I ran SevenNet-l3i5 calculations in SevenNet for 11 palladium vacancies, and the table gives the resulting maximum shift of a host atom, outward shift of the neighbours and defect formation energy.

```
crystal     crystal structure                                                                 defect  max. shift of a host atom (Å)  mean outward shift of neighbours (Å)  defect formation energy (eV)
KPd2O3                   R-3m                             Pd vacancy (6-fold site), cell of 23 atoms                           0.49                                  0.17                           2.8
PdSi                     Pnma                                           Pd vacancy, cell of 31 atoms                           0.12                                 -0.07                           2.0
HfPd2                  I4/mmm  Pd vacancy, +2.4% biaxial strain in the (001) plane, cell of 26 atoms                           0.15                                 -0.01                           1.9
LaGa6Pd                P4/mmm                                           Pd vacancy, cell of 31 atoms                           0.12                                 -0.12                           1.7
Cu4Pd                    I4/m                                           Pd vacancy, cell of 29 atoms                           0.08                                 -0.06                           1.6
CaPd2             cubic Laves                                           Pd vacancy, cell of 23 atoms                           0.04                                 -0.04                           1.6
Y3Pd4                     R-3                             Pd vacancy (site 1 of 3), cell of 27 atoms                           0.06                                 -0.03                           1.4
FePd                     R-3m                                           Pd vacancy, cell of 31 atoms                           0.16                                  0.02                           1.4
Sr2PdO3                  Immm  Pd vacancy, +3.6% biaxial strain in the (001) plane, cell of 29 atoms                           0.20                                  0.19                           1.3
FeNi4Pd2Pt               P4mm                                           Pd vacancy, cell of 31 atoms                           0.11                                 -0.06                           0.9
PdTe                NiAs type                                           Pd vacancy, cell of 31 atoms                           0.14                                 -0.02                          -0.5
```

The Pd vacancy in KPd2O3 had the highest defect formation energy in the table (2.8 eV), and the Pd vacancy in PdTe had the lowest defect formation energy (-0.5 eV). Across these crystals, knowing the maximum shift of a host atom told little about the defect formation energy. Defect energies were computed for neutral defects, with atoms exchanged with the pure elements.